**Crystals that contain gallium: mean nearest-neighbour distance, density and band gap**

Below you will find 14 crystals that contain gallium, together with their mean nearest-neighbour distance, density and band gap. These numbers were calculated using VASP and mBEEF. The mean atomic mass is included for comparison. It follows from the formula rather than from the calculations.

```
crystal                    mean nearest-neighbour distance (Å)  mean atomic mass (u)  density (g/cm³)  band gap (eV)
ZrGa5Co (P4/mmm)                                        2.5470                 71.25            7.509            0.0
GaAgHg2Te4 (I-42m)                                      2.7118                136.15            6.937            0.0
La3GaO (Pm-3m)                                          2.7001                100.49            6.726            0.0
Ga4Sb3P (P-43m)                                         2.5022                 84.39            5.313            0.2
GaAgO2 (R-3m)                                           2.0290                 52.40            7.154            1.0
Ga2GeS (I-42d)                                          2.4244                 61.03            4.556            1.1
GaAuSnS4 (I-4)                                          2.3395                 73.38            5.044            1.3
GaAg2BSe4 (I-4)                                         2.2708                 76.52            5.706            1.3
GaAgSnS4 (I-4)                                          2.3479                 60.65            3.985            1.8
GaAg2BS4 (I-4)                                          2.1394                 53.06            4.657            2.2
GdGaO3 (cubic perovskite)                               2.0677                 54.99            8.198            2.3
LiGaSeS (I2_12_12_1)                                    2.3639                 46.92            3.607            3.3
Ga2O3 (R-3c)                                            1.9305                 37.49            6.369            3.3
LiGaS2 (I-42d)                                          2.3140                 35.20            2.955            3.9
```

The mean nearest-neighbour distance and the mean atomic mass tend to rise together in this table, although not without exception. Compared with GaAg2BSe4, LiGaSeS has the larger mean nearest-neighbour distance (2.3639 Å against 2.2708 Å), yet its mean atomic mass of 46.92 u is lower than the 76.52 u of GaAg2BSe4. The same thing happens with LiGaS2 and GaAgO2. Although LiGaS2 has a larger mean nearest-neighbour distance than GaAgO2 (2.3140 Å versus 2.0290 Å), its mean atomic mass is lower (35.20 u versus 52.40 u).